For 13 crystals that contain oxygen, the elastic constant C13, Debye temperature and elastic constant C44 were calculated with SevenNet-l3i5 in SevenNet 0.13.0 and are given in the table.

| crystal | C13 (GPa) | elastic Debye temperature (K) | C44 (GPa) |
|---|---|---|---|
| ScGa2InO6 (P-3m1) | 124.77 | 534.02 | 93.0 |
| LuTaSi2O8 (I-4m2) | 142.07 | 566.76 | 91.9 |
| Mg2Zn3O5 (R3m) | 79.38 | 448.78 | 35.9 |
| NaAuO (P4/mmm) | 27.09 | 237.96 | 16.1 |
| AlInCu2O4 (P-3m1) | 102.55 | 422.52 | 27.8 |
| Ga3InCu4O8 (P-3m1) | 108.72 | 414.84 | 28.7 |
| Li8GeO6 (R-3) | 50.18 | 714.08 | 71.5 |
| ZnCdCu2O4 (P4/mmm) | 130.76 | 393.47 | 57.7 |
| CsLaBi2O7 (P4/mmm) | 28.51 | 248.37 | 11.7 |
| HfMnO3 (R3c) | 121.25 | 437.15 | 75.4 |
| La2MgSiO6 (P4/mmm) | 116.04 | 589.71 | 96.8 |
| YCd4AsO4 (P4/mmm) | 48.71 | 271.62 | 21.3 |
| Zn5CuO6 (P-4m2) | 120.63 | 346.45 | 50.0 |

The Debye temperature ranges from 237.96 K for NaAuO to 714.08 K for Li8GeO6. As a tendency, the elastic constant C44 increases with the Debye temperature. The tendency does not hold for AlInCu2O4 and Zn5CuO6. Although AlInCu2O4 has a higher Debye temperature, 422.52 K against 346.45 K, its elastic constant C44 of 27.8 GPa is lower than the 50.0 GPa of Zn5CuO6. A similar exception appears for Li8GeO6 relative to ScGa2InO6. Its Debye temperature is higher (714.08 K against 534.02 K), while its elastic constant C44 is lower (71.5 GPa against 93.0 GPa).